Here we look at 7 crystals that contain arsenic. Their mean nearest-neighbour distance and Young's modulus were calculated in SevenNet with SevenNet-l3i5+D3(BJ), and the table below shows the results.

```
crystal      structure  mean nearest-neighbour distance (Å)  Young's modulus (GPa)
BAs        zinc blende                                 2.07                    153
Ga4SbAs2P         Amm2                                 2.43                     74
AlAs       zinc blende                                 2.46                     79
GaAs       zinc blende                                 2.46                     72
Ca4BiAsO          Cmcm                                 2.63                     49
Na3AsSe3           R3c                                 2.64                     27
InAs       zinc blende                                 2.65                     54
```

Of all the crystals here, BAs has the highest Young's modulus (153 GPa), while Na3AsSe3 has the lowest (27 GPa). On the whole, the Young's modulus falls as the mean nearest-neighbour distance rises: where the mean nearest-neighbour distance is larger, the Young's modulus is usually lower. Contrary to this tendency, AlAs has a larger mean nearest-neighbour distance than Ga4SbAs2P (2.46 Å against 2.43 Å), while its Young's modulus is higher (79 GPa against 74 GPa). In BAs 153 GPa, AlAs 79 GPa, GaAs 72 GPa, InAs 54 GPa, where only one element changes down a group of the periodic table, each step brings a lower Young's modulus.